The table covers 11 elemental crystals. Its columns give the mean nearest-neighbour distance and elastic constant C11, computed with GFN1-xTB in tblite.

| crystal | structure | mean nearest-neighbour distance (Å) | C11 (GPa) |
|---|---|---|---|
| C | R-3m | 1.419 | 1169 |
| C | diamond | 1.535 | 1068 |
| Ru | fcc | 2.709 | 347 |
| Rh | hcp | 2.712 | 297 |
| Pd | hcp | 2.762 | 161 |
| Pd | P6_3/mmc | 2.800 | 141 |
| W | bcc | 2.811 | 429 |
| Sn | diamond | 2.817 | 74 |
| Ag | bcc | 2.915 | 98 |
| Nb | bcc | 2.916 | 141 |
| Ti | hcp | 2.956 | 242 |

The highest elastic constant C11 belongs to C (R-3m), with 1169 GPa. The lowest elastic constant C11 belongs to Sn, with 74 GPa. Compare the mean nearest-neighbour distance with the elastic constant C11. In most cases the crystal whose mean nearest-neighbour distance is larger has the lower elastic constant C11. Ti and Sn break the pattern. With 2.956 Å against 2.817 Å, Ti has the larger mean nearest-neighbour distance. Its elastic constant C11 of 242 GPa is higher than the 74 GPa of Sn.